## Crystals of space group C2: longitudinal speed of sound, shear modulus, Debye temperature and density

The table below lists the longitudinal speed of sound, shear modulus, Debye temperature and density of 12 crystals of space group C2, all calculated with PET-MAD-S 1.6 in UPET.

```
crystal        longitudinal speed of sound (km/s)  shear modulus (GPa)  elastic Debye temperature (K)  density (g/cm³)
Nb2VCN2                                       8.5                197.7                          780.9            7.366
Sc3Ga2InN6                                    7.9                118.2                          662.5            6.007
TaNb2CN2                                      7.2                197.6                          650.4           10.157
SiGe3Sn2N8                                    7.2                 89.2                          565.8            5.830
ZrTiSi2Ge2                                    6.1                 76.8                          473.3            5.796
Nb4As3P                                       6.1                 90.3                          442.7            7.590
Si3Ge3P8                                      5.8                 36.6                          407.0            3.346
Si5Ge6Sn                                      5.5                 42.7                          370.2            4.281
AlGa2In4As7                                   4.4                 31.4                          273.6            5.269
Mg10TlCd                                      4.3                 18.4                          272.3            3.457
Al2Ga2Bi2SbP                                  4.0                 30.4                          252.2            5.658
Mg2Ag4GeSnSe8                                 3.5                 12.0                          172.8            5.086
```

TaNb2CN2 has the highest density in the table at 10.157 g/cm³, and Si3Ge3P8 the lowest at 3.346 g/cm³. On the whole, shear modulus goes up with density: where the density is higher, the shear modulus tends to be higher too. Compare Al2Ga2Bi2SbP and Si5Ge6Sn: Al2Ga2Bi2SbP has a density of 5.658 g/cm³ and Si5Ge6Sn one of 4.281 g/cm³, so Al2Ga2Bi2SbP has the higher density. Its shear modulus is lower, though: 30.4 GPa for Al2Ga2Bi2SbP, 42.7 GPa for Si5Ge6Sn. Mean density: 8.371 g/cm³ for the 3 crystals that contain niobium, 4.970 g/cm³ for all others.